I run LAK calculations in VASP for 6 crystals that contain hydrogen, and the table shows the resulting minimum direct gaps. The geometries are those relaxed with r2SCAN+D3(BJ), a separate step with another method. The column with the mean atomic mass needs no calculation beyond the formula.

```
crystal,structure,minimum direct gap (eV),mean atomic mass (u)
SrPbH4,P4/nmm,1.311,50
H5C9SClO,P-1,1.506,12
H2O,C222_1,5.545,6
H2O,Cmc2_1,5.846,6
H2O,P4_2nm,6.414,6
H2O,I4_1/amd,6.512,6
```

The minimum direct gap is largest for H2O (I4_1/amd), at 6.512 eV, and smallest for SrPbH4, at 1.311 eV. The minimum direct gap and the mean atomic mass mostly run against each other. A larger minimum direct gap usually comes with a lower mean atomic mass.